# Minimum direct gaps of crystals that contain tantalum

Using PySCF at the PBEsol level, we obtain the minimum direct gaps for 9 crystals that contain tantalum. The table below summarizes them. The crystal structures used here come from an earlier relaxation with r2SCAN. The formula of each crystal fixes its mean atomic mass, so this column is not a computed result.

```
crystal,structure,minimum direct gap (eV),mean atomic mass (u)
TaIrSn,half-Heusler,1.5,164.0
TaRuSb,half-Heusler,1.8,134.6
TaRuAs,half-Heusler,0.9,119.0
TaTl3S4,I-43m,2.5,115.3
TaTl3O4,I-43m,2.7,107.3
TaAgO3,cubic perovskite,2.1,67.4
RbTaO3,cubic perovskite,2.5,62.9
TaO2F,P4/mmm,2.5,58.0
TaAlSiGeO8,I-4m2,3.9,36.4
```

The minimum direct gap spans a range from 0.9 eV for TaRuAs to 3.9 eV for TaAlSiGeO8. As a rule, though not without exception, the crystals with the higher mean atomic mass show the smaller minimum direct gap. TaTl3S4 and TaAgO3 depart from the trend. With a mean atomic mass of 115.3 u, TaTl3S4 exceeds TaAgO3 (67.4 u), yet the minimum direct gap of TaTl3S4, 2.5 eV, is larger than that of TaAgO3, 2.1 eV. Averaged over the 5 crystals that contain oxygen, the minimum direct gap is 2.7 eV. For the rest of the table it is 1.7 eV.